Below are electron affinity, ionisation energy and band gap for 10 films with (010) faces. The values come from PBE calculations run in VASP.

```json
[
  {"crystal": "MgHf2O5(010)", "crystal structure": "Cmcm", "film": "10.4 Å", "electron affinity (eV)": 3.541, "ionisation energy (eV)": 7.10, "band gap (eV)": 3.555},
  {"crystal": "Bi4PClO4(010)", "crystal structure": "C2/m", "film": "3.9 Å", "electron affinity (eV)": 3.414, "ionisation energy (eV)": 4.63, "band gap (eV)": 1.216},
  {"crystal": "Sb2Te2Se(010)", "crystal structure": "Pm", "film": "14.7 Å", "electron affinity (eV)": 4.519, "ionisation energy (eV)": 4.89, "band gap (eV)": 0.374},
  {"crystal": "GaInAsP(010)", "crystal structure": "Cm", "film": "8.2 Å", "electron affinity (eV)": 3.893, "ionisation energy (eV)": 5.19, "band gap (eV)": 1.296},
  {"crystal": "Ca2PbO4(010)", "crystal structure": "Pbam", "film": "14.9 Å", "electron affinity (eV)": 3.597, "ionisation energy (eV)": 5.13, "band gap (eV)": 1.529},
  {"crystal": "MgWO4(010)", "crystal structure": "P2/c", "film": "5.8 Å", "electron affinity (eV)": 3.219, "ionisation energy (eV)": 7.14, "band gap (eV)": 3.924},
  {"crystal": "Cd4SeS3(010)", "crystal structure": "Cm", "film": "10.6 Å", "electron affinity (eV)": 4.342, "ionisation energy (eV)": 5.96, "band gap (eV)": 1.619},
  {"crystal": "YInB2N4(010)", "crystal structure": "Cm", "film": "5.8 Å", "electron affinity (eV)": 3.544, "ionisation energy (eV)": 4.34, "band gap (eV)": 0.800},
  {"crystal": "AlGaIn3Sb3N2(010)", "crystal structure": "Cm", "film": "8.0 Å", "electron affinity (eV)": 4.252, "ionisation energy (eV)": 4.61, "band gap (eV)": 0.356},
  {"crystal": "ZnWO4(010)", "crystal structure": "P2/c", "film": "11.6 Å", "electron affinity (eV)": 4.234, "ionisation energy (eV)": 7.24, "band gap (eV)": 3.007}
]
```

The table shows a tendency: a higher ionisation energy goes mostly with a larger band gap. Against the trend, Sb2Te2Se(010) has a higher ionisation energy than Bi4PClO4(010), 4.89 eV against 4.63 eV, and a band gap that is smaller, 0.374 eV against 1.216 eV.